# Computed maximum shift of a host atom, outward shift of the neighbours and defect formation energy of point defects in crystals that contain strontium

This table gives the maximum shift of a host atom, outward shift of the neighbours and defect formation energy of 12 point defects in crystals that contain strontium. The values come from MACE-MPA-0 calculations run in MACE.

| crystal | crystal structure | defect | max. shift of a host atom (Å) | mean outward shift of neighbours (Å) | defect formation energy (eV) |
|---|---|---|---|---|---|
| SrSiO3 | cubic perovskite | Si vacancy, cell of 39 atoms | 0.2 | 0.20 | 10.45 |
| SrTiGeO5 | P2_1/c | Sr vacancy, cell of 31 atoms | 0.2 | 0.09 | 8.90 |
| Sr2TiSnO6 | C2/m | Sr vacancy, cell of 29 atoms | 0.2 | 0.09 | 8.26 |
| Ba2SrHf3O9 | Cmmm | Hf vacancy (site 1 of 2), cell of 29 atoms | 0.3 | 0.09 | 16.71 |
| SrGa2H2 | P-3m1 | Sr vacancy, cell of 39 atoms | 0.1 | 0.08 | 2.76 |
| SrCuP | P6_3/mmc | Cu vacancy, cell of 23 atoms | 0.1 | 0.07 | 0.50 |
| Sr2LiGe3 | Pnnm | Li-on-Ge antisite (4-fold site), cell of 48 atoms | 0.2 | 0.06 | 0.97 |
| SrAg2 | Imma | Sr vacancy, cell of 23 atoms | 0.1 | −0.03 | 1.36 |
| Sr2Al2GaGe | Pmm2 | Al vacancy (next to 2 Ga and 1 Ge), cell of 23 atoms | 0.1 | −0.03 | 1.11 |
| Sr2HfTiO6 | I4/m | Ti-on-Sr antisite, cell of 30 atoms | 0.7 | −0.07 | 2.57 |
| BaSrAl7Ge | P4mm | Al vacancy (site 4 of 5), cell of 29 atoms | 0.2 | −0.14 | 0.87 |
| SrTiCuH6 | F-43m | Ti-on-Sr antisite, cell of 36 atoms | 0.5 | −0.49 | 1.74 |

The largest outward shift of the neighbours in the table belongs to the Si vacancy in SrSiO3, at 0.20 Å. The smallest belongs to the Ti-on-Sr antisite in SrTiCuH6, at −0.49 Å. As a rule, a larger outward shift of the neighbours comes with a higher defect formation energy. The trend is clear but not strict. The Cu vacancy in SrCuP and the Ti-on-Sr antisite in SrTiCuH6 go against this tendency. The Cu vacancy in SrCuP has the larger outward shift of the neighbours of the two (0.07 Å against −0.49 Å). Yet its defect formation energy is lower (0.50 eV against 1.74 eV).